# Band gap and bulk modulus for a set of crystals of three elements

This file holds band gap and bulk modulus for 8 crystals of three elements. The values come from revPBE calculations run in the unnamed plane-wave code. The column for mean atomic mass is taken from the formula. No calculation was needed for it.

| crystal | structure | band gap (eV) | bulk modulus (GPa) | mean atomic mass (u) |
|---|---|---|---|---|
| CsSnI3 | cubic perovskite | 0.72 | 13 | 126.46 |
| LiInTe2 | chalcopyrite | 1.39 | 21 | 94.24 |
| TlCdF3 | cubic perovskite | 4.03 | 48 | 74.76 |
| CuInS2 | chalcopyrite | 0.03 | 58 | 60.62 |
| BaZrO3 | cubic perovskite | 3.17 | 141 | 55.31 |
| CdAl2O4 | spinel | 2.67 | 165 | 32.91 |
| MgAl2O4 | spinel | 5.06 | 173 | 20.32 |
| LaAlO3 | cubic perovskite | 3.51 | 182 | 42.78 |

As a rule of thumb, a higher mean atomic mass comes with a lower bulk modulus in this table. Some crystals do not follow it. One exception is LaAlO3. It has a higher mean atomic mass than CdAl2O4 (42.78 u against 32.91 u), but its bulk modulus is higher (182 GPa against 165 GPa). Among these crystals, the bulk modulus of LaAlO3 is highest, at 182 GPa. The bulk modulus of CsSnI3 is lowest, at 13 GPa.